# Maximum atomic spin moment, distance to the site's neighbours, change in volume per atom and gap between filled and empty levels for a set of point defects in crystals that contain magnesium

The table lists the maximum atomic spin moment, distance to the site's neighbours, change in volume per atom and gap between filled and empty levels of 9 point defects in crystals that contain magnesium, calculated with r2SCAN in VASP 6.6.1.

\begin{tabular}{lrrrrrr}
\hline
crystal & crystal structure & defect & max. spin moment of an atom (μB) & mean distance to neighbours (Å) & change in volume (\%) & gap between filled and empty levels (eV) \\
\hline
Mg3Te2Se & I-4m2 & 16.7\% Mn & 4.4 & 2.66 & -0.8 & 2.385 \\
Mg3Ti2O7 & Cmc2\_1 & 12.5\% V & 0.9 & 1.94 & -0.4 & 0.845 \\
MgF2 & P3\_121 & 16.7\% O & 0.7 & 1.95 & 3.6 & 2.067 \\
Mg3ZnO4 & C2/m & Au-doped, cell of 32 atoms & 0.5 & 2.29 & 3.1 & 0.873 \\
MgZn2CdO4 & Pm & 6.25\% N & 0.5 & 2.08 & 0.3 & 0.997 \\
MgS & wurtzite & 4.17\% As & 0.3 & 2.60 & 0.9 & 0.834 \\
Mg2SeS & P-4m2 & As-doped, cell of 32 atoms & 0.3 & 2.59 & 0.4 & 0.000 \\
SrMg2N2 & P4mm & 12.5\% Cu & 0.3 & 2.23 & -1.2 & 0.106 \\
MgZnO2 & Pmmn & 25\% Na & 0.2 & 2.24 & 1.8 & 0.000 \\
\hline
\end{tabular}

There is a tendency for the maximum atomic spin moment to be larger in crystals whose gap between filled and empty levels is larger. MgZn2CdO4 with 6.25% N has a larger gap between filled and empty levels than Mg3Ti2O7 with 12.5% V (0.997 eV against 0.845 eV), but its maximum atomic spin moment is smaller (0.5 μB against 0.9 μB).